## Table of band gaps for crystals that contain lithium

The table lists band gaps for 8 crystals that contain lithium, calculated at the WC level with ABINIT. All crystal structures are those relaxed with PBE before the present runs. Unlike the other columns, the mean atomic mass follows directly from the formula.

| crystal | band gap (eV) | mean atomic mass (u) |
|---|---|---|
| Li5Sb (R32) | 0.000 | 26 |
| LiIn (Fd-3m) | 0.000 | 61 |
| Na3Li3Sb2 (P3m1) | 0.849 | 42 |
| LiPSe2 (Cc) | 0.818 | 49 |
| LiAl (Fd-3m) | 0.000 | 17 |
| LiTaO3 (R3c) | 3.696 | 47 |
| LiTi2SbO6 (R3) | 2.260 | 32 |
| Li2HClO (Pnma) | 5.213 | 13 |

In this set, band gaps and mean atomic masses vary without any clear connection.